The table lists the band gaps of 10 crystals that contain scandium, calculated with r2SCAN in VASP 6.6.1. All structures had first been relaxed with PBE. The mean atomic mass came from the formula, not from the calculations.

| crystal | structure | band gap (eV) | mean atomic mass (u) |
|---|---|---|---|
| ScAuC2 | P4/nmm | 0.0 | 66.5 |
| LiScFe2O4 | P4/mmm | 0.0 | 28.4 |
| ScPt3 | Cu3Au type | 0.0 | 157.5 |
| La2ScGaO6 | P-6m2 | 3.5 | 48.8 |
| Sc3AlN4 | Pmmm | 0.7 | 27.2 |
| Sc7InN8 | P2/m | 0.8 | 33.8 |
| Y2ScSb3 | Immm | 0.0 | 98.0 |
| Sc2GaInN4 | Fmmm | 1.9 | 41.3 |
| ScVH2 | Pmmm | 0.0 | 24.5 |
| ScTaPd2Pb2 | R3m | 0.5 | 142.2 |

No clear relation between band gap and mean atomic mass showed up in this table. Calculations of this kind do not tell whether every crystal here can be made. Some of them exist only on paper.